For 8 crystals of space group Pmmm that contain oxygen, the table gives the volume per atom, band gap and lattice parameter c as calculated with RPBE using SIESTA.

| crystal | volume per atom (Å³) | band gap (eV) | c (Å) |
|---|---|---|---|
| Si2GeSnO8 | 10.02 | 1.20 | 6.459 |
| TiSi2SnO8 | 10.21 | 1.15 | 6.509 |
| HfSi2SnO8 | 10.86 | 1.32 | 6.647 |
| SrMgHfTiO6 | 13.10 | 2.08 | 5.695 |
| MoSnO4F2 | 16.13 | 0.00 | 7.927 |
| HfMoO4F2 | 16.23 | 0.00 | 7.945 |
| ZrWO4F2 | 16.38 | 0.00 | 8.011 |
| ZrMoO4F2 | 16.40 | 0.00 | 7.989 |

Of the crystals listed, ZrWO4F2 has the largest lattice parameter c, at 8.011 Å, and SrMgHfTiO6 the smallest, at 5.695 Å. As a rule, the lattice parameter c is smaller where the band gap is larger, with some exceptions. HfSi2SnO8 has a larger band gap than Si2GeSnO8 (1.32 eV against 1.20 eV). Its lattice parameter c, at 6.647 Å, is nevertheless larger than the 6.459 Å of Si2GeSnO8. The 4 crystals that contain fluorine have a mean lattice parameter c of 7.968 Å. The others average 6.328 Å. With RPBE, calculated band gaps tend to fall short of measured ones. Calculations of this kind do not show whether all of these crystals can be made, and some exist only on paper.